GPAW 26.7.0 calculations at the HSE06@PBE level were carried out for 6 films that contain silicon, and the resulting ionisation energy and band gap are tabulated below. All crystal structures had first been relaxed with PBE before the values were calculated.

| crystal | crystal structure | film | ionisation energy (eV) | band gap (eV) |
|---|---|---|---|---|
| ZnSiO3(100) | C2/m | 11.8 Å | 7.74 | 3.06 |
| SiSe2(110) | I-42d | 8.5 Å | 6.83 | 2.81 |
| ZnSiN2(11-20) | P3m1 | 9.2 Å | 6.16 | 2.42 |
| ZnSiP2(110) | I-42d | 9.6 Å | 6.06 | 1.67 |
| Si3Ge(11-20) | R3m | 3.9 Å, H-capped | 5.49 | 2.84 |
| SiGe2(001) | Cmcm | 16.4 Å, H-capped | 4.55 | 0.82 |

The ionisation energy ranges from 4.55 eV for SiGe2(001) to 7.74 eV for ZnSiO3(100). Crystals with a higher ionisation energy tend to have a larger band gap as well. Against this trend, the band gap of ZnSiN2(11-20) (2.42 eV) is smaller than that of Si3Ge(11-20) (2.84 eV), even though the ionisation energy of ZnSiN2(11-20) (6.16 eV) is higher than that of Si3Ge(11-20) (5.49 eV). For the 3 crystals that contain zinc, the ionisation energy averages 6.65 eV, whereas the remaining crystals average 5.62 eV.